**Computed lattice parameter a and density for a set of crystals of space group R3 that contain selenium**

For 6 crystals of space group R3 that contain selenium, the lattice parameter a and density were calculated with rev-vdW-DF2, using VASP, and are listed below.

| crystal | a (Å) | density (g/cm³) |
|---|---|---|
| TiPtMoSe6 | 6.1261 | 6.936 |
| HfPtMoSe6 | 6.2097 | 7.784 |
| ZrTiPtSe6 | 6.2270 | 6.488 |
| ZrPtMoSe6 | 6.2298 | 6.964 |
| ZrHfPtSe6 | 6.3344 | 7.204 |
| ZrPtSnSe6 | 6.5156 | 6.536 |

Within this table, knowing the lattice parameter a of a crystal does not indicate its density.